**Computed density and Young's modulus for a set of crystals of space group P4/mmm**

For 16 crystals of space group P4/mmm, the density and Young's modulus were computed with PET-OMAD-S using UPET, and the results are collected in the following table. The column of mean atomic mass is given for reference and follows from the formula alone.

```
crystal      density (g/cm³)  Young's modulus (GPa)  mean atomic mass (u)
Y2CuIr                 9.182                  106.9                 108.4
Cs2CdPbBr6             4.799                   24.3                 106.5
Cd2Sn2TeSe3            6.762                   63.4                 103.3
LaPbS2                 6.779                   53.6                 102.6
NbMo                   9.590                  165.7                  94.4
Cs2CuSbBr6             4.778                   30.6                  93.1
CaLa                   3.953                   16.8                  89.5
Al2Ir                  8.080                  194.7                  82.1
TiIn                   7.321                  134.2                  81.3
MgGeTeSe               5.409                   86.4                  75.9
ZrHfC2                 9.764                  362.6                  73.4
RbKBr2                 3.123                   18.8                  71.1
Mg2CdBiCl3             4.490                   58.8                  68.0
MgZn2Cu                6.286                   82.5                  54.7
YMg2SbC                4.675                  145.9                  54.3
TiVCN                  5.694                  411.4                  31.2
```

The densities roughly follow the Young's moduli, with the higher densities found mostly among the crystals of higher Young's modulus. This does not hold for YMg2SbC compared with LaPbS2. With a higher Young's modulus, 145.9 GPa versus 53.6 GPa, YMg2SbC nonetheless has a lower density, 4.675 g/cm³ versus 6.779 g/cm³. Separating the 3 crystals that contain carbon from the others gives mean Young's moduli of 306.6 GPa and 79.7 GPa, respectively.